# Table of elastic constant C11, maximum zone-centre phonon frequency without LO shift and bulk modulus for crystals of space group P4_2/mnm

Each row of the table corresponds to one of 13 crystals of space group P4_2/mnm and gives its elastic constant C11, maximum zone-centre phonon frequency without LO shift and bulk modulus. The values were calculated with PET-OMat-S using UPET.

| crystal | C11 (GPa) | max. phonon at Γ, no LO shift (cm⁻¹) | bulk modulus (GPa) |
|---|---|---|---|
| HfNb2O6 | 304 | 825 | 212 |
| TiO2 | 260 | 769 | 210 |
| V2Al | 251 | 451 | 147 |
| Ta2PdO6 | 244 | 845 | 188 |
| Ta2ZnO6 | 240 | 853 | 182 |
| CaTa2O6 | 233 | 841 | 173 |
| ZrO2 | 231 | 745 | 195 |
| Ta2PtO6 | 226 | 838 | 183 |
| ZnO | 145 | 553 | 120 |
| In3Fe | 123 | 251 | 76 |
| MgO | 123 | 596 | 106 |
| Tl3Ru | 102 | 193 | 67 |
| Li2CrF6 | 77 | 679 | 50 |

Among the crystals listed, the highest bulk modulus belongs to HfNb2O6 (212 GPa) and the lowest bulk modulus to Li2CrF6 (50 GPa). A higher bulk modulus mostly goes together with a higher elastic constant C11 in this set, with some exceptions. Set against V2Al, ZrO2 breaks the pattern: with 195 GPa its bulk modulus is higher than the 147 GPa of V2Al, but with 231 GPa its elastic constant C11 is lower than the 251 GPa of V2Al.